# Calculated density, mean nearest-neighbour distance and lattice parameter c of crystals with the rutile structure

For 15 crystals with the rutile structure, the density, mean nearest-neighbour distance and lattice parameter c were computed with r2SCAN using GPAW, and the results are given in the table. The chemical formula fixes the mean atomic mass, so this quantity requires no calculation.

\begin{tabular}{lrrrr}
\hline
crystal & density (g/cm³) & mean nearest-neighbour distance (Å) & mean atomic mass (u) & c (Å) \\
\hline
PtO2 & 11.572 & 1.98 & 75.69 & 3.1742 \\
PbH2 & 7.231 & 2.24 & 69.74 & 3.7758 \\
PbS2 & 5.662 & 2.63 & 90.44 & 3.9556 \\
CdF2 & 5.453 & 2.22 & 50.14 & 3.5167 \\
Ti2N & 4.927 & 2.07 & 36.58 & 3.0278 \\
ZnH2 & 4.433 & 1.82 & 22.47 & 2.7064 \\
CaI2 & 3.787 & 3.13 & 97.96 & 4.6696 \\
GeS2 & 3.783 & 2.33 & 45.58 & 3.4479 \\
VS2 & 3.649 & 2.30 & 38.35 & 3.2113 \\
CaGe2 & 3.131 & 2.44 & 61.78 & 6.1191 \\
BaH2 & 3.060 & 2.63 & 46.45 & 4.3876 \\
CaC2 & 2.063 & 1.66 & 21.37 & 5.3255 \\
CaH2 & 1.489 & 2.24 & 14.03 & 3.6509 \\
MgH2 & 1.448 & 1.93 & 8.77 & 2.9999 \\
BeH2 & 1.078 & 1.56 & 3.68 & 2.3042 \\
\hline
\end{tabular}

A higher mean atomic mass tends to go with a higher density, although the relation is not strict. Compared with Ti2N, CaGe2 has a higher mean atomic mass (61.78 u versus 36.58 u) but a lower density (3.131 g/cm³ versus 4.927 g/cm³), contrary to the general pattern. Despite heavier atoms, CaGe2 is less dense than Ti2N. Its volume per atom of 32.8 Å³, compared with 12.3 Å³ for Ti2N, accounts for this, since density is mean atomic mass over volume per atom. A further exception is BaH2, whose mean atomic mass of 46.45 u is higher than the 22.47 u of ZnH2, yet whose density of 3.060 g/cm³ is lower than that of ZnH2 (4.433 g/cm³). Between the two, BaH2 has the heavier atoms yet the lower density. The reason is the space they fill: 25.2 Å³ per atom for BaH2 and 8.4 Å³ for ZnH2. Of the crystals listed, PtO2 has the highest density, at 11.572 g/cm³, and BeH2 has the lowest, at 1.078 g/cm³.